# Computed values for point defects in crystals that contain tin: substitution energy and distance to the site's neighbours

The following data cover 8 point defects in crystals that contain tin. Their substitution energy and distance to the site's neighbours were calculated with PBEsol, using the unnamed plane-wave code.

| crystal | crystal structure | defect | substitution energy (eV) | mean distance to neighbours (Å) |
|---|---|---|---|---|
| MoSiSn | P3_212 | Bi-doped, cell of 27 atoms | 1.83 | 2.87 |
| Sn2TeS3 | R-3m | As-doped, cell of 24 atoms | 1.39 | 2.75 |
| Li7Sn2 | Cmmm | In-doped, cell of 36 atoms | 0.90 | 3.02 |
| ZrSnSe4 | – | Ga-doped, sheet, cell of 36 atoms | 0.22 | 2.69 |
| Ba5Ga5Sn | P-6m2 | Pb-doped, cell of 44 atoms | 0.21 | 3.49 |
| CoCu2SnS4 | I-42m | Cr-doped, cell of 32 atoms | 0.09 | 2.28 |
| ZnSnAs2 | I-42d | P-doped, cell of 32 atoms | -0.05 | 2.46 |
| GeSnO4 | Pc | Al-doped, cell of 24 atoms | -0.59 | 1.75 |

The values of substitution energy span the interval between Al-doped GeSnO4, with -0.59 eV, and Bi-doped MoSiSn, with 1.83 eV. Crystals with a higher substitution energy tend to have a larger distance to the site's neighbours as well. As-doped Sn2TeS3 is an exception: its substitution energy is higher than that of Pb-doped Ba5Ga5Sn (1.39 eV against 0.21 eV), yet its distance to the site's neighbours is smaller (2.75 Å against 3.49 Å). Defect energies refer to neutral defects, with atoms exchanged with the pure elements.